Mean nearest-neighbour distance and density for a set of crystals that contain manganese

This table gives the mean nearest-neighbour distance and density of 12 crystals that contain manganese. The figures were calculated, using SevenNet-0 within SevenNet. We include the mean atomic mass for comparison, but it is derived from the formula rather than from the calculations.

| crystal | structure | mean nearest-neighbour distance (Å) | density (g/cm³) | mean atomic mass (u) |
|---|---|---|---|---|
| MnW | CsCl type | 2.609 | 14.5 | 119.39 |
| MnPt | P4/mmm | 2.721 | 13.7 | 125.01 |
| MnCu5 | P2/m | 2.561 | 8.6 | 62.11 |
| GdMn2AlAs | I4mm | 2.547 | 7.3 | 73.81 |
| TiMnCo2 | Heusler | 2.535 | 7.3 | 55.17 |
| Mn3AlC | Pm-3m | 2.062 | 6.1 | 40.76 |
| BaMnAsP | I4/mmm | 2.672 | 5.5 | 74.54 |
| Y2Mn2O7 | Fd-3m | 2.012 | 5.2 | 36.33 |
| YMn2O4 | C2/c | 2.048 | 4.6 | 37.54 |
| Mg2MnB6 | C2/m | 1.907 | 3.7 | 18.71 |
| Na2MnZnP2 | P-4m2 | 2.644 | 3.4 | 38.04 |
| Li4MnF7 | F-43m | 1.883 | 2.3 | 17.97 |

For the density, the extremes are MnW (14.5 g/cm³) and Li4MnF7 (2.3 g/cm³), the former being the highest and the latter the lowest. The mean atomic mass and the density tend to rise together: a higher mean atomic mass mostly goes with a higher density. The trend does not hold for BaMnAsP and TiMnCo2. Although the mean atomic mass of BaMnAsP is higher (74.54 u against 55.17 u), its density of 5.5 g/cm³ is lower than the 7.3 g/cm³ of TiMnCo2. Why is BaMnAsP less dense than TiMnCo2 when its atoms are heavier? Because each atom occupies more space, 22.5 Å³ against 12.5 Å³. As density is mean atomic mass over volume per atom, that settles it.